Crystals that contain antimony, calculated band gap and effective electron mass

7 crystals that contain antimony. Columns: band gap and effective electron mass. Values calculated with r2SCAN+D3(BJ), run in GPAW 26.7.0. Geometry from a prior relaxation with PBE+D3(BJ). Mean atomic mass is not a calculated result. It follows from the formula.

```
crystal    structure  band gap (eV)  mean atomic mass (u)  electron mass (mₑ)
AuSbO2          P4mm          0.462                    88                0.29
BiSbTeSe2        R3m          0.555                   123                0.14
GaSbI3Cl3         P3          2.012                    85                0.76
InSbI3Cl3         P3          2.296                    90                0.73
BiSbI3Cl3         P3          2.444                   102                0.51
SbAsI3Cl3         P3          2.672                    85                1.23
SbPF10           P-1          5.010                    29                1.26
```

Crystals with a larger effective electron mass mostly have a lower mean atomic mass. InSbI3Cl3 and AuSbO2 go against the trend. Effective electron mass: 0.73 mₑ and 0.29 mₑ. Mean atomic mass: 90 u and 88 u, so the mean atomic mass of InSbI3Cl3 is higher. The largest effective electron mass belongs to SbPF10 (1.26 mₑ) and the smallest to BiSbTeSe2 (0.14 mₑ).